This data set lists the density of states near the Fermi level and volume per atom of 10 crystals of space group Cmcm, all calculated with LDA in GPAW.

```
crystal  DOS within 0.2 eV of the Fermi level (states/eV per atom)  volume per atom (Å³)
TiSi2                                                          0.3                  13.7
Li2Al                                                          0.3                  15.6
HfSi2                                                          0.2                  15.6
ZrSi2                                                          0.2                  16.0
HfPt                                                           0.4                  17.9
CaSi                                                           0.5                  22.4
In                                                             0.5                  24.5
SrSi                                                           0.4                  26.0
SrSn                                                           0.5                  32.4
SrPb                                                           0.5                  33.9
```

Of all entries, SrPb has the largest volume per atom, at 33.9 Å³, while TiSi2 has the smallest volume per atom, at 13.7 Å³. A higher density of states near the Fermi level mostly goes together with a larger volume per atom in this set, with some exceptions. Set against ZrSi2, TiSi2 breaks the pattern: with 0.3 states/eV per atom its density of states near the Fermi level is higher than the 0.2 states/eV per atom of ZrSi2, but with 13.7 Å³ its volume per atom is smaller than the 16.0 Å³ of ZrSi2. In the series TiSi2 13.7 Å³, ZrSi2 16.0 Å³, HfSi2 15.6 Å³, where only one element changes as it moves down its group, the volume per atom does not change in one direction throughout.

With LDA, calculated volumes are usually a little smaller than the measured values, so the densities come out slightly high.